Using VASP 6.6.1 with PBEsol, the density of states near the Fermi level and work function were calculated for 10 films with (11-20) faces that contain silver, and the table below gives the values.

```
crystal            crystal structure                    film  DOS within 0.2 eV of the Fermi level (states/eV per atom)  work function (eV)
AgInTe2(11-20)                  R-3m                   6.3 Å                                                       0.55               4.704
Ca2MgAgSi2(11-20)                  –  9 Å, Ag at the surface                                                       0.43               3.571
Al2CuAg(11-20)                 P-6m2                   8.5 Å                                                       0.36               4.192
AlCo3Ag2(11-20)                    –  8 Å, Al at the surface                                                       0.81               4.316
Ag(11-20)                       R-3m                   7.1 Å                                                       0.27               4.312
Co3CuAg2(11-20)                    –  8 Å, Cu at the surface                                                       1.01               4.498
InCuAgSn(11-20)                 P3m1                   8.5 Å                                                       0.34               4.289
BaAgF6(11-20)                   R-3m                   3.8 Å                                                       0.28               7.424
CuAg(11-20)                     P3m1                   5.5 Å                                                       0.36               4.354
CrAgTe2(11-20)                 P-3m1                   8.3 Å                                                       0.33               4.811
```

Here, density of states near the Fermi level and work function vary without any clear connection between them.